Table of effective electron mass and effective hole mass for crystals that contain aluminium

Calculations with PBE in CP2K give the effective electron mass and effective hole mass listed below for 11 crystals that contain aluminium. Unlike the other columns, the mean atomic mass is not calculated but taken from the formula.

| crystal | structure | electron mass (mₑ) | hole mass (mₑ) | mean atomic mass (u) |
|---|---|---|---|---|
| Al3GaO6 | R3 | 0.368 | 1.82 | 24.67 |
| ScAlBi2O6 | P-6m2 | 0.286 | 1.39 | 58.59 |
| SrHfAl2O6 | Imm2 | 1.185 | 1.21 | 41.61 |
| Al3GaB2N6 | Cm | 0.448 | 0.76 | 21.36 |
| AlGa4InN6 | P3m1 | 0.146 | 0.56 | 42.06 |
| ScAlInN3 | C2/c | 0.230 | 0.54 | 38.13 |
| Sc2AlN3 | R3 | 0.731 | 0.52 | 26.49 |
| Al2PN | Pmc2_1 | 0.242 | 0.46 | 24.74 |
| YAlGaN3 | Imm2 | 0.179 | 0.42 | 37.94 |
| AlGa2In2P5 | R3m | 0.085 | 0.22 | 55.09 |
| Al3Ga3As4P2 | Pmn2_1 | 0.088 | 0.18 | 54.31 |

Crystals with a larger effective hole mass tend to have a larger effective electron mass as well. One exception concerns ScAlBi2O6 and Sc2AlN3. The effective hole mass is larger for ScAlBi2O6 (1.39 mₑ) than for Sc2AlN3 (0.52 mₑ), while the effective electron mass of ScAlBi2O6, at 0.286 mₑ, is smaller than that of Sc2AlN3, at 0.731 mₑ.

The tendency is also not followed by AlGa4InN6 relative to Al2PN. At 0.56 mₑ, the effective hole mass of AlGa4InN6 is larger than that of Al2PN (0.46 mₑ), whereas the effective electron mass of AlGa4InN6, at 0.146 mₑ, is smaller than that of Al2PN, at 0.242 mₑ. Averaged over the 3 crystals that contain oxygen, the effective electron mass is 0.613 mₑ. For the remaining crystals the mean is 0.269 mₑ.